Computed minimum direct gap, volume per atom and density across crystals that contain aluminium

Here are 7 crystals that contain aluminium, with their minimum direct gap, volume per atom and density as calculated with HISS using the unnamed plane-wave code. Unlike the other columns, the mean atomic mass needs no calculation, since the formula alone fixes it.

```
crystal     structure  mean atomic mass (u)  minimum direct gap (eV)  volume per atom (Å³)  density (g/cm³)
Al6SbAs4P        P3m1                  51.2                      1.7                23.234              3.7
Al3InP4          Pmm2                  40.0                      2.5                21.414              3.1
Al3InAs4         Pmm2                  61.9                      2.3                23.828              4.3
Al3InN4          Pmm2                  31.5                      4.3                11.318              4.6
Al2In2P3N        Pmm2                  48.8                      1.3                19.590              4.1
Al3InSb4         Pmm2                  85.4                      1.9                30.244              4.7
Li3AlGa2O6      P-31m                  23.6                      8.1                 8.610              4.6
```

By and large, the larger the volume per atom, the higher the mean atomic mass. Al3InP4 and Al2In2P3N go against this tendency. Al3InP4 has the larger volume per atom (21.414 Å³ against 19.590 Å³), yet its mean atomic mass is lower than that of Al2In2P3N: 40.0 u compared with 48.8 u. Looking at volume per atom alone, Al3InSb4 leads with 30.244 Å³, and Li3AlGa2O6 trails with 8.610 Å³.